Computed distance to the site's neighbours and substitution energy for a set of germanium-doped crystals

For 7 germanium-doped crystals, the distance to the site's neighbours and substitution energy were calculated with r2SCAN using VASP, and the results are given below.

\begin{tabular}{lrrrr}
\hline
crystal & crystal structure & defect & mean distance to neighbours (Å) & substitution energy (eV) \\
\hline
InTe & rock salt & Ge-doped, cell of 32 atoms & 3.05 & 0.856 \\
GaPbBO4 & Pnma & Ge-doped, cell of 28 atoms & 1.92 & 2.264 \\
NbReSi & P-62m & Ge-doped, cell of 27 atoms & 2.57 & 1.065 \\
Ga4SbAsP2 & Amm2 & Ge-doped, cell of 32 atoms & 2.45 & 1.111 \\
LaIrSi3 & I4mm & Ge-doped, cell of 25 atoms & 2.64 & 0.138 \\
CaZn2P2 & P-3m1 & Ge-doped, cell of 30 atoms & 2.48 & 1.854 \\
Ti8C5 & R-3m & Ge-doped, cell of 26 atoms & 2.35 & 4.241 \\
\hline
\end{tabular}

Of all entries, Ge-doped InTe has the largest distance to the site's neighbours, at 3.05 Å, and Ge-doped GaPbBO4 the smallest, at 1.92 Å. In general, a higher substitution energy goes with a smaller distance to the site's neighbours in this table, although the relation does not hold for every pair. One deviation is found for Ge-doped InTe and Ge-doped LaIrSi3. The substitution energy is 0.856 eV for Ge-doped InTe and 0.138 eV for Ge-doped LaIrSi3, while the distance to the site's neighbours is 3.05 Å and 2.64 Å, so the distance to the site's neighbours of Ge-doped InTe is larger despite its higher substitution energy.

Defects are modelled as neutral. The atoms added or removed are exchanged with the pure elements in the energies given.